The volume per atom, static permittivity, density and refractive index of 8 crystals of space group Cm are given in the table. All of them were obtained from calculations with r2SCAN in the unnamed plane-wave code.

```
crystal        volume per atom (Å³)  static relative permittivity  density (g/cm³)  long-wavelength refractive index
Sc3AlInN5                    11.041                          42.4              5.2                              2.82
Al3InN4                      11.617                           9.1              4.5                              2.19
YScAlGaN4                    11.903                          22.0              5.0                              2.66
LuY3O6                       13.317                          19.2              6.7                              2.03
La2C2SO                      21.106                          19.7              4.6                              2.20
CuAg2SeC3S2N3                21.498                           6.2              3.2                              1.94
AlGaIn2P4                    22.912                          11.6              4.1                              2.99
Ga3InTe2S4                   27.588                           8.5              4.3                              2.39
```

The volume per atom is largest for Ga3InTe2S4 (27.588 Å³) and smallest for Sc3AlInN5 (11.041 Å³). The volume per atom and the density mostly move in opposite directions here, with a larger volume per atom usually meaning a lower density. Compare LuY3O6 with Al3InN4: the volume per atom is 13.317 Å³ for LuY3O6 and 11.617 Å³ for Al3InN4, so LuY3O6 has the larger volume per atom. Even so, its density of 6.7 g/cm³ is higher than the 4.5 g/cm³ of Al3InN4. LuY3O6 is denser than Al3InN4 even with its larger volume per atom. The whole explanation is atomic mass: the mean for LuY3O6 is 53.77 u, for Al3InN4 it is 31.47 u. Density being mean atomic mass over volume per atom, the heavier atoms decide it. If you separate out the 3 crystals that contain sulfur, their mean volume per atom is 23.397 Å³, compared with 14.158 Å³ for the rest.